### The volume per atom and minimum direct gap of crystals of space group R-3m that contain oxygen

This table gives 11 crystals of space group R-3m that contain oxygen and their volume per atom and minimum direct gap. All values come from PBEsol calculations run in VASP.

\begin{tabular}{lrr}
\hline
crystal & volume per atom (Å³) & minimum direct gap (eV) \\
\hline
Mg3Cd2O5 & 10.82 & 1.73 \\
ScAl2CNO & 11.09 & 0.76 \\
Mg2Sc3GaO8 & 11.53 & 3.65 \\
Sr3P2O8 & 12.66 & 5.71 \\
Cu7AgO4 & 13.17 & 0.40 \\
SrZr2Nb2Pb2O12 & 13.94 & 2.21 \\
YZnPO & 16.03 & 1.26 \\
LiAg7O4 & 16.64 & 0.48 \\
Na2Li2SeO & 17.39 & 1.26 \\
Na3LiO2 & 18.17 & 1.09 \\
CaLaPO & 22.13 & 2.14 \\
\hline
\end{tabular}

Knowing the volume per atom of a crystal in this table says little about its minimum direct gap.